Calculations with PBEsol in the unnamed code supplied the distance to the site's neighbours and change in volume per atom shown for the 12 manganese-doped crystals in this table.

<table>
<tr><th>crystal</th><th>crystal structure</th><th>defect</th><th>mean distance to neighbours (Å)</th><th>change in volume (%)</th></tr>
<tr><td>Nb2C</td><td>CdI2 type</td><td>Mn-doped, cell of 27 atoms</td><td>2.03</td><td>-1.589</td></tr>
<tr><td>MoN</td><td>P6_3mc</td><td>Mn-doped, cell of 32 atoms</td><td>2.12</td><td>-1.114</td></tr>
<tr><td>FeCo3B4</td><td>Pm</td><td>Mn-doped, cell of 32 atoms</td><td>2.13</td><td>0.552</td></tr>
<tr><td>MoB2</td><td>R-3m</td><td>Mn-doped, cell of 24 atoms</td><td>2.28</td><td>-1.857</td></tr>
<tr><td>TiB2</td><td>P6/mmm</td><td>Mn-doped, cell of 54 atoms</td><td>2.35</td><td>-0.538</td></tr>
<tr><td>SiGe2Sn</td><td>P3m1</td><td>Mn-doped, cell of 32 atoms</td><td>2.41</td><td>-0.224</td></tr>
<tr><td>AlNi</td><td>CsCl type</td><td>Mn-doped, cell of 32 atoms</td><td>2.48</td><td>0.201</td></tr>
<tr><td>WMoSi2Ge2</td><td>Amm2</td><td>Mn-doped, cell of 36 atoms</td><td>2.62</td><td>-0.873</td></tr>
<tr><td>CoAg</td><td>R-3m</td><td>Mn-doped, cell of 32 atoms</td><td>2.74</td><td>0.667</td></tr>
<tr><td>Nb</td><td>bcc</td><td>Mn-doped, cell of 54 atoms</td><td>2.74</td><td>-0.749</td></tr>
<tr><td>TiAl3</td><td>I4/mmm</td><td>Mn-doped, cell of 36 atoms</td><td>2.77</td><td>-1.213</td></tr>
<tr><td>ZrHfV4</td><td>F-43m</td><td>Mn-doped, cell of 24 atoms</td><td>2.97</td><td>-1.936</td></tr>
</table>

No crystal here exceeds Mn-doped ZrHfV4 in distance to the site's neighbours, and none falls below Mn-doped Nb2C, whose value of 2.03 Å compares with 2.97 Å for Mn-doped ZrHfV4. The distance to the site's neighbours and the change in volume per atom show no clear relation in this table. With a distance to the site's neighbours of 2.74 Å for Mn-doped CoAg and 2.77 Å for Mn-doped TiAl3, the two are close in this respect, whereas the change in volume per atom is 0.667 % for Mn-doped CoAg and -1.213 % for Mn-doped TiAl3. Taking only the 3 crystals that contain boron, the distance to the site's neighbours averages 2.25 Å, whereas the others average 2.54 Å.